# Calculated Young's modulus, formation energy and lattice parameter b for crystals of space group F222

The 12 crystals of space group F222 in this table are compared by Young's modulus, formation energy and lattice parameter b. The calculations used PET-OMAD-S and were run in UPET.

```
crystal     Young's modulus (GPa)  formation energy (eV/atom)    b (Å)
Sr10Si3Ge3                  39.60                     -0.5064  11.3393
ScNbSn4                    125.29                     -0.3394   9.4049
Sc2Ta2GaAs                 201.15                     -0.5660   8.8260
ScNbGe4                    186.62                     -0.4826   8.6907
TiNbGe4                    228.57                     -0.4888   8.5725
TiTaSi2Ge2                 259.58                     -0.5100   8.4354
TiVGe4                     222.73                     -0.3848   8.4078
ZrTaSi4                    258.07                     -0.6098   8.4043
HfTaSi4                    268.93                     -0.5868   8.3906
HfTiSi4                    222.53                     -0.6114   8.3656
TaNbSi4                    292.78                     -0.6152   8.3185
TiVSi4                     276.53                     -0.6145   8.0492
```

The lattice parameter b is largest for Sr10Si3Ge3 (11.3393 Å) and smallest for TiVSi4 (8.0492 Å). There is a general tendency for the Young's modulus to be lower where the lattice parameter b is larger. The tendency does not hold for TiTaSi2Ge2 and HfTiSi4. The lattice parameter b of TiTaSi2Ge2, 8.4354 Å, is larger than that of HfTiSi4, 8.3656 Å, but its Young's modulus, 259.58 GPa, is higher than the 222.53 GPa of HfTiSi4.